**Values of formation energy and volume per atom for a set of crystals of space group Fmm2**

The formation energy and volume per atom below were calculated for 10 crystals of space group Fmm2 with PET-OMat-S+D3(BJ), using UPET 0.3.1. The mean atomic mass is listed for reference. It was not computed. It is fixed by the formula.

```
crystal,mean atomic mass (u),formation energy (eV/atom),volume per atom (Å³)
B6SbN7,20,-0.70,10.189
Cs2InAgBr3Cl3,83,-1.54,31.338
Ti4BrN4Cl3,36,-1.68,16.882
InB6N7,20,-0.90,9.676
Mg3ZnSe2S2,45,-1.20,23.238
MgZn3Se2S2,55,-0.90,21.742
Zn4BeCdHg2Te4Se4,101,-0.38,26.723
ScB6N7,15,-1.13,9.156
Zn2Cd2SeS3,66,-0.72,22.967
AlB6N7,14,-1.20,9.233
```

Which crystal has the largest volume per atom? It is Cs2InAgBr3Cl3, at 31.338 Å³. The smallest belongs to ScB6N7, at 9.156 Å³. There is a trend here. As the mean atomic mass goes up, the volume per atom tends to go up too. Expect some exceptions.

Here is a case that breaks the rule. MgZn3Se2S2 has a mean atomic mass of 55 u, Mg3ZnSe2S2 one of 45 u. So the mean atomic mass is higher for MgZn3Se2S2. Its volume per atom is 21.742 Å³, though, and that is smaller than 23.238 Å³ for Mg3ZnSe2S2. The mean volume per atom is 9.564 Å³ for the 4 crystals that contain boron. It is 23.815 Å³ for the others in the table.